In this example we computed the mean nearest-neighbour distance, shear modulus and maximum zone-centre phonon frequency without LO shift of 10 crystals that contain nickel. Every calculation used PBE and was run in the unnamed code.

| crystal | mean nearest-neighbour distance (Å) | shear modulus (GPa) | max. phonon at Γ, no LO shift (cm⁻¹) |
|---|---|---|---|
| NiRu5 (Pmn2_1) | 2.623 | 149.9 | 264 |
| Ti2NiIrGe2 (Pmn2_1) | 2.502 | 75.5 | 294 |
| Ti4CrFe2Ni (R3m) | 2.543 | 72.4 | 280 |
| Ni2SiGe (Pmc2_1) | 2.316 | 69.4 | 365 |
| NiPdSi2 (P2_1/m) | 2.350 | 66.0 | 380 |
| Ni3HgC (Pm-3m) | 2.101 | 58.1 | 476 |
| NiPtSi (P3m1) | 2.341 | 58.1 | 369 |
| Ni6Sn2P (P-62m) | 2.343 | 43.5 | 397 |
| ZnNiSe2 (R-3m) | 2.543 | 30.5 | 195 |
| NiSnPF (P4/mmm) | 2.240 | 27.0 | 353 |

As a rule, a higher maximum zone-centre phonon frequency without LO shift went along with a smaller mean nearest-neighbour distance in this table. The rule was a tendency, and it had exceptions. Not all crystals followed this. Compared with NiSnPF, NiPdSi2 had a higher maximum zone-centre phonon frequency without LO shift, 380 cm⁻¹ against 353 cm⁻¹, and still a larger mean nearest-neighbour distance, 2.350 Å against 2.240 Å.